Change in volume per atom and maximum atomic spin moment, point defects in crystals that contain iron

The change in volume per atom and maximum atomic spin moment of 13 point defects in crystals that contain iron were calculated with PBEsol, using GPAW, and are given in the table.

<table>
<tr><th>crystal</th><th>crystal structure</th><th>defect</th><th>change in volume (%)</th><th>max. spin moment of an atom (μB)</th></tr>
<tr><td>TiFe2Sn</td><td>Heusler</td><td>Sb-doped, cell of 32 atoms</td><td>-0.060</td><td>0.02</td></tr>
<tr><td>FeS2</td><td>Pa-3</td><td>6.25% P</td><td>0.578</td><td>0.29</td></tr>
<tr><td>VFe2Sn</td><td>Heusler</td><td>25% Sb</td><td>0.188</td><td>0.73</td></tr>
<tr><td>Ga3Fe</td><td>P4_2/mnm</td><td>12.5% Mn</td><td>0.399</td><td>0.79</td></tr>
<tr><td>FeGe</td><td>P6/mmm</td><td>5.56% Si</td><td>-0.466</td><td>1.39</td></tr>
<tr><td>CsFe2SiAs</td><td>I4mm</td><td>Ba-doped, cell of 25 atoms</td><td>-2.408</td><td>1.43</td></tr>
<tr><td>LuFe2</td><td>cubic Laves</td><td>25% Ta</td><td>-2.709</td><td>1.76</td></tr>
<tr><td>FeW3</td><td>Fm-3m</td><td>Ru-doped, cell of 32 atoms</td><td>-0.501</td><td>1.83</td></tr>
<tr><td>Fe3Ge</td><td>Cu3Au type</td><td>12.5% Si</td><td>-0.598</td><td>2.10</td></tr>
<tr><td>AlFe3</td><td>Fm-3m</td><td>12.5% Sn</td><td>1.513</td><td>2.40</td></tr>
<tr><td>Ba2TaFeO6</td><td>P4/mmm</td><td>16.7% N</td><td>-3.018</td><td>2.65</td></tr>
<tr><td>Fe3Ni5Pt4</td><td>Pmmm</td><td>25% Zn</td><td>-1.703</td><td>2.98</td></tr>
<tr><td>Li2FeP2S6</td><td>P312</td><td>16.7% Te</td><td>8.102</td><td>3.15</td></tr>
</table>

Maximum atomic spin moment spans from 0.02 μB for Sb-doped TiFe2Sn to 3.15 μB for Li2FeP2S6 with 16.7% Te. In this set, change in volume per atom does not follow maximum atomic spin moment in any clear way.